What follows is a table of 11 point defects in crystals that contain tungsten. The maximum atomic spin moment and gap between filled and empty levels given for each were calculated in CP2K with PBE. The structures used here are not relaxed with the present method but had been relaxed earlier with PBEsol.

| crystal | crystal structure | defect | max. spin moment of an atom (μB) | gap between filled and empty levels (eV) |
|---|---|---|---|---|
| MgZnW2O8 | P2 | Zn-on-W antisite (site 1 of 2), cell of 24 atoms | 0.00 | 0.000 |
| Zr2WMoO10 | Cm | 10% N | 0.68 | 0.533 |
| ZnCdW2O8 | P2 | H interstitial, cell of 25 atoms | 0.85 | 0.293 |
| WO3 | P4/nmm | W vacancy, cell of 31 atoms | 0.00 | 0.000 |
| SrWO4 | I4_1/a | W vacancy, cell of 23 atoms | 1.48 | 1.893 |
| WMoSe4 | – | Mo vacancy, sheet, cell of 35 atoms | 0.00 | 0.000 |
| WMoO6 | P4mm | W vacancy, cell of 31 atoms | 0.00 | 0.000 |
| Sr2NiWO6 | I4/m | Mo-doped, cell of 40 atoms | 1.63 | 1.055 |
| WSeS | – | P-doped, sheet, cell of 36 atoms | 0.37 | 0.130 |
| W2MoS6 | – | Mo-on-S antisite (next to 2 Mo and 1 W), sheet, cell of 27 atoms | 2.17 | 0.321 |
| W3MoO12 | P4 | O vacancy (site 5 of 6), cell of 31 atoms | 0.00 | 0.000 |

Crystals with a larger maximum atomic spin moment tend to have a larger gap between filled and empty levels as well, though the rule is not without exceptions. The tendency does not hold for the Mo-on-S antisite in W2MoS6 and the W vacancy in SrWO4. Here the crystal with the larger maximum atomic spin moment, the Mo-on-S antisite in W2MoS6 (2.17 μB against 1.48 μB), has the smaller gap between filled and empty levels: 0.321 eV against 1.893 eV.